Results for point defects in crystals that contain magnesium: outward shift of the neighbours, gap between filled and empty levels, maximum shift of a host atom and defect formation energy

All values in the table were calculated with PBEsol using VASP. They cover the outward shift of the neighbours, gap between filled and empty levels, maximum shift of a host atom and defect formation energy of 11 point defects in crystals that contain magnesium.

```
crystal     crystal structure                                                                                       defect  mean outward shift of neighbours (Å)  gap between filled and empty levels (eV)  max. shift of a host atom (Å)  defect formation energy (eV)
Mg3Sb2                  P-3m1         Mg vacancy (7-fold site), −1.5% biaxial strain in the (0001) plane, cell of 44 atoms                                  -0.2                                       0.0                          0.346                          1.54
MgI2                        –                                                           I vacancy, sheet, cell of 35 atoms                                  -0.1                                       0.7                          0.137                          3.43
Mg3ZnO4                 Pm-3m                                                          Mg-on-Zn antisite, cell of 32 atoms                                   0.0                                       2.6                          0.025                         -2.84
Mg2ZnCdTe4                 Cm                                                          Mg-on-Cd antisite, cell of 32 atoms                                   0.0                                       1.4                          0.027                         -0.87
MgGeN2                   P3m1  N vacancy (next to 3 Ge and 1 Mg), +2% biaxial strain in the (0001) plane, cell of 35 atoms                                   0.0                                       0.0                          0.067                          2.32
Mg2ZnO3                  P2/m                                            Zn-on-Mg antisite (site 3 of 3), cell of 48 atoms                                   0.0                                       2.3                          0.028                          2.86
Mg2SiSnO6                  R3                                            Si-on-Mg antisite (site 2 of 2), cell of 40 atoms                                   0.1                                       1.2                          0.411                          4.71
MgZn4SeS4                 R3m                                             Se-on-S antisite (site 3 of 4), cell of 30 atoms                                   0.1                                       1.6                          0.091                          0.29
Mg4ZnCdO6               P-3m1                                            Cd-on-Mg antisite (site 2 of 2), cell of 48 atoms                                   0.1                                       1.8                          0.131                          4.12
MgGaInO4                  R3m                                                                 Ga vacancy, cell of 27 atoms                                   0.1                                       0.0                          0.397                          9.16
CaMgZnO3                 P3m1                                                                 Zn vacancy, cell of 23 atoms                                   0.3                                       0.1                          0.273                          5.57
```

Crystals with a larger maximum shift of a host atom tend to have a higher defect formation energy as well. Compare the Mg vacancy in Mg3Sb2 and the Cd-on-Mg antisite in Mg4ZnCdO6: maximum shift of a host atom 0.346 Å and 0.131 Å, defect formation energy 1.54 eV and 4.12 eV. Despite the larger maximum shift of a host atom, the Mg vacancy in Mg3Sb2 has the lower defect formation energy. The Se-on-S antisite in MgZn4SeS4 and the Zn-on-Mg antisite in Mg2ZnO3 also depart from the trend. The maximum shift of a host atom of the Se-on-S antisite in MgZn4SeS4 is larger, 0.091 Å compared with 0.028 Å, but its defect formation energy of 0.29 eV is lower than the 2.86 eV of the Zn-on-Mg antisite in Mg2ZnO3. The largest maximum shift of a host atom belongs to the Si-on-Mg antisite in Mg2SiSnO6 and the smallest maximum shift of a host atom to the Mg-on-Zn antisite in Mg3ZnO4.

Neutral defects only. The reference for exchanged atoms is the pure elements.